**Table of maximum zone-centre phonon frequency without LO shift and volume per atom for crystals of space group P6_222**

In the following table, 7 crystals of space group P6_222 are compared by their maximum zone-centre phonon frequency without LO shift and volume per atom, as calculated with PBE in Quantum ESPRESSO 7.5. As a quantity determined by the formula, the mean atomic mass is not among the calculated results.

\begin{tabular}{lrrr}
\hline
crystal & max. phonon at Γ, no LO shift (cm⁻¹) & mean atomic mass (u) & volume per atom (Å³) \\
\hline
WPb2 & 147.04 & 199 & 22.7 \\
WSn2 & 204.83 & 140 & 19.9 \\
WSi2 & 406.60 & 80 & 13.6 \\
MoSi2 & 405.06 & 51 & 13.5 \\
SnO2 & 856.81 & 50 & 23.2 \\
TiO2 & 954.73 & 27 & 20.1 \\
SiO2 & 1161.43 & 20 & 14.0 \\
\hline
\end{tabular}

The largest volume per atom belongs to SnO2 (23.2 Å³), the smallest to MoSi2 (13.5 Å³). Knowing the volume per atom of a crystal in this table gives little indication of its mean atomic mass.

The 3 crystals that contain silicon have a mean volume per atom of 13.7 Å³, compared with 21.5 Å³ for the rest. Although the volume per atom of WSn2 (19.9 Å³) is close to that of TiO2 (20.1 Å³), the two crystals differ markedly in mean atomic mass, with 140 u and 27 u.